Project table of magnesium vacancies with outward shift of the neighbours, maximum gap near the Fermi level and defect formation energy

The table below lists the outward shift of the neighbours, maximum gap near the Fermi level and defect formation energy of 12 magnesium vacancies, all calculated with r2SCAN in VASP.

```
crystal	crystal structure	defect	mean outward shift of neighbours (Å)	max. gap near the Fermi level (eV)	defect formation energy (eV)
CaMg3H8	Immm	Mg vacancy (site 1 of 2), cell of 23 atoms	0.4	0.830	5.2
Mg5ZnO6	P31m	Mg vacancy (site 2 of 2), cell of 35 atoms	0.2	3.222	9.1
MgZn2O3	R3	Mg vacancy (site 1 of 2), cell of 23 atoms	0.2	1.976	8.9
Mg2Sn3O8	P6_3mc	Mg vacancy (4-fold site), cell of 25 atoms	0.2	1.971	9.1
MgRh2O4	spinel	Mg vacancy, cell of 27 atoms	0.2	1.154	5.8
MgPb3Se4	R-3m	Mg vacancy, cell of 31 atoms	0.1	0.532	3.6
Mg3P2	P-3m1	Mg vacancy (4-fold site), cell of 29 atoms	0.1	1.764	3.5
MgSiO3	R3c	Mg vacancy, cell of 39 atoms	0.1	5.970	9.0
Mg2FeH6	Fm-3m	Mg vacancy, cell of 35 atoms	0.1	1.526	4.5
MgS	rock salt	Mg vacancy, cell of 31 atoms	0.1	3.373	6.0
MgSc2S4	spinel	Mg vacancy, cell of 27 atoms	0.0	2.070	6.0
MgSiAs2	I-42d	Mg vacancy, cell of 31 atoms	-0.1	1.456	3.6
```

Averaged over the 5 crystals that contain oxygen, the defect formation energy is 8.4 eV, compared with 4.6 eV for the remaining ones. On the whole, the defect formation energy goes up as the maximum gap near the Fermi level goes up. Expect some exceptions. Take the Mg vacancy in Mg3P2 (maximum gap near the Fermi level 1.764 eV, defect formation energy 3.5 eV) and the Mg vacancy in CaMg3H8 (maximum gap near the Fermi level 0.830 eV, defect formation energy 5.2 eV). The first has the larger maximum gap near the Fermi level, but its defect formation energy is lower, which goes against the trend. The Mg vacancy in MgS and the Mg vacancy in Mg2Sn3O8 likewise do not follow the tendency. Although the Mg vacancy in MgS has the larger maximum gap near the Fermi level of the two (3.373 eV versus 1.971 eV), the Mg vacancy in MgS has a lower defect formation energy, with 6.0 eV versus 9.1 eV for the Mg vacancy in Mg2Sn3O8. Defects are neutral throughout, and each energy is for atoms exchanged with the pure elements.